### Calculated mean nearest-neighbour distance and density of crystals that contain molybdenum

The table below lists the mean nearest-neighbour distance and density of 11 crystals that contain molybdenum, as calculated with LAK in VASP. The mean atomic mass in the table is not a result of the calculations but follows from the formula.

<table>
<tr><th>crystal</th><th>mean atomic mass (u)</th><th>mean nearest-neighbour distance (Å)</th><th>density (g/cm³)</th></tr>
<tr><td>WMo (CsCl type)</td><td>139.90</td><td>2.7724</td><td>14.16</td></tr>
<tr><td>WMo6 (Fmmm)</td><td>108.51</td><td>2.7685</td><td>11.00</td></tr>
<tr><td>WMo (Cmmm)</td><td>139.90</td><td>2.7593</td><td>14.31</td></tr>
<tr><td>Al5Mo (P6_322)</td><td>38.48</td><td>2.7492</td><td>4.19</td></tr>
<tr><td>IrMo7 (Pm-3)</td><td>107.98</td><td>2.5906</td><td>11.10</td></tr>
<tr><td>Al2Mo3 (P4/mbm)</td><td>68.36</td><td>2.5534</td><td>7.24</td></tr>
<tr><td>CoMoB (Pnma)</td><td>55.23</td><td>2.1910</td><td>8.83</td></tr>
<tr><td>W5Mo2N7 (P-6m2)</td><td>86.37</td><td>2.1741</td><td>13.77</td></tr>
<tr><td>VMo2N3 (R32)</td><td>47.48</td><td>2.1452</td><td>7.99</td></tr>
<tr><td>VMoN2 (P-6m2)</td><td>43.73</td><td>2.1173</td><td>7.56</td></tr>
<tr><td>NbVWMoO10 (Pmm2)</td><td>41.69</td><td>1.7643</td><td>4.90</td></tr>
</table>

For most entries, a larger mean nearest-neighbour distance is accompanied by a higher mean atomic mass. This does not hold for Al5Mo and W5Mo2N7. The mean nearest-neighbour distance of Al5Mo is larger (2.7492 Å against 2.1741 Å), but its mean atomic mass is lower (38.48 u against 86.37 u).